Density and Poisson's ratio for a set of crystals of space group Immm

Calculations with MACE-MPA-0 in MACE have given us the density and Poisson's ratio of 12 crystals of space group Immm, which are set out in the table below. The mean atomic mass in the table is not a result of the calculations but follows directly from the formula.

| crystal | mean atomic mass (u) | density (g/cm³) | Poisson's ratio |
|---|---|---|---|
| TiTaGe2 | 94 | 9.405 | 0.34 |
| Ni3CuSn2 | 80 | 8.858 | 0.35 |
| Fe3Ni2 | 57 | 8.206 | 0.32 |
| Li2PtO2 | 48 | 7.319 | 0.31 |
| CoNi2Ge6 | 68 | 7.184 | 0.35 |
| Y3In2N5 | 57 | 6.675 | 0.25 |
| Ti2GeSnO8 | 35 | 5.253 | 0.28 |
| Na2TiO3 | 24 | 3.572 | 0.22 |
| K2TiO3 | 29 | 3.446 | 0.25 |
| Li2TiO3 | 18 | 3.406 | 0.22 |
| Ca2MgS3 | 33 | 2.577 | 0.23 |
| NaLi5MnCl8 | 26 | 2.229 | 0.26 |

In most cases, the crystals whose Poisson's ratio is higher are also those whose mean atomic mass is higher. Against this trend, Ti2GeSnO8 combines a higher Poisson's ratio than Y3In2N5 (0.28 versus 0.25) with a mean atomic mass that is lower (35 u versus 57 u). The 3 crystals that contain nickel have a mean Poisson's ratio of 0.34, against 0.26 for the remaining ones.